Calculated Fermi velocities of crystals of the NiAs type

The table lists Fermi velocities for 9 crystals of the NiAs type, calculated with LDA in Elk. The crystal structures were relaxed beforehand with PBEsol. Mean atomic mass is fixed by the formula, so it is not a result of these calculations.

| crystal | mean Fermi velocity (×10⁵ m/s) | mean atomic mass (u) |
|---|---|---|
| HfN | 5.027 | 96 |
| CrSb | 4.208 | 87 |
| NbN | 4.809 | 53 |
| VAs | 2.183 | 63 |
| FeSe | 2.561 | 67 |
| ZnSe | 3.625 | 72 |
| CuSn | 11.630 | 91 |
| ScTe | 3.365 | 86 |
| PdTe | 5.916 | 117 |

The highest Fermi velocity belongs to CuSn (11.630 ×10⁵ m/s), the lowest to VAs (2.183 ×10⁵ m/s). Where the mean atomic mass is higher, the Fermi velocity is usually higher too. ScTe does not fit this trend. Its mean atomic mass is higher than that of NbN (86 u against 53 u), yet its Fermi velocity is lower (3.365 ×10⁵ m/s against 4.809 ×10⁵ m/s).